For 18 crystals of space group Pm, I calculated the minimum direct gaps with GLLB-SC, using GPAW 26.7.0. The values are collected below. These values refer to structures relaxed beforehand with PBE. Unlike the other columns, the mean atomic mass is taken from the formula rather than from any calculation.

```
crystal     mean atomic mass (u)  minimum direct gap (eV)
Al7BN8                     19.48                    6.060
ZrSi2N4                    29.06                    4.139
Si4GeSnN8                  29.70                    4.531
ScGa2BN4                   31.41                    3.572
Si5PbN8                    32.83                    2.962
ScGa2BP4                   39.89                    1.532
TaNb2VO10                  41.26                    3.280
SiGe3Sn2N8                 42.53                    2.537
Mg2Zn2SeS3                 44.32                    3.470
Si2PbN4                    45.63                    1.846
TaNbO5                     50.55                    4.438
AlGa2InP4                  50.64                    1.944
GeSn2N4                    52.30                    1.300
WSnO5                      54.65                    2.470
ScGa2BAs4                  61.86                    0.587
Hf2GeN4                    69.38                    2.927
Zn4TeSe2S                  72.39                    1.296
ZnCd3Se3S                  83.95                    1.527
```

The minimum direct gap ranges from 0.587 eV for ScGa2BAs4 to 6.060 eV for Al7BN8. Crystals with a higher mean atomic mass tend to have a smaller minimum direct gap, although the trend is not strict. One departure from the trend: TaNbO5 has a higher mean atomic mass than Si5PbN8 (50.55 u versus 32.83 u), while its minimum direct gap is larger (4.438 eV versus 2.962 eV). For TaNbO5 the mean atomic mass is 50.55 u, and for AlGa2InP4 it is 50.64 u, so the two are close. Their minimum direct gaps, however, are 4.438 eV and 1.944 eV.